Computed maximum gap near the Fermi level and maximum atomic spin moment for a set of point defects in crystals that contain hafnium

The following table holds results for 8 point defects in crystals that contain hafnium, namely their maximum gap near the Fermi level and maximum atomic spin moment. These were computed with PBEsol in CP2K 2026.2. The crystal structures used here were relaxed beforehand with PBE.

```
crystal,crystal structure,defect,max. gap near the Fermi level (eV),max. spin moment of an atom (μB)
HfGeO4,I4_1/a,"V-doped, cell of 24 atoms",1.1,1.14
HfSnO4,I4_1/amd,"V-doped, cell of 24 atoms",1.1,1.09
Li8HfO6,R-3,16.7% N,3.8,0.87
ZrHfO4,P-4m2,"Zr vacancy, cell of 23 atoms",3.1,0.75
ZrHf2TiO8,Cmm2,"Li interstitial, cell of 25 atoms",2.7,0.51
Zr3HfO8,I-42m,"Cu interstitial, cell of 25 atoms",2.3,0.26
HfSiO4,F-43m,"Ga-doped, cell of 24 atoms",4.6,0.13
HfO2,P4_2/nmc,"Y-doped, +0.75% biaxial strain in the (001) plane, cell of 24 atoms",4.7,0.09
```

- The two ends of the maximum atomic spin moment column are V-doped HfGeO4, whose value of 1.14 μB is the largest, and Y-doped HfO2, whose value of 0.09 μB is the smallest.
- In this table, a larger maximum atomic spin moment mostly goes along with a smaller maximum gap near the Fermi level.
- The Cu interstitial in Zr3HfO8 and Li8HfO6 with 16.7% N are one counterexample. The maximum atomic spin moment of Li8HfO6 with 16.7% N (0.87 μB) is larger than that of the Cu interstitial in Zr3HfO8 (0.26 μB), but the maximum gap near the Fermi level of Li8HfO6 with 16.7% N (3.8 eV) is larger than that of the Cu interstitial in Zr3HfO8 (2.3 eV).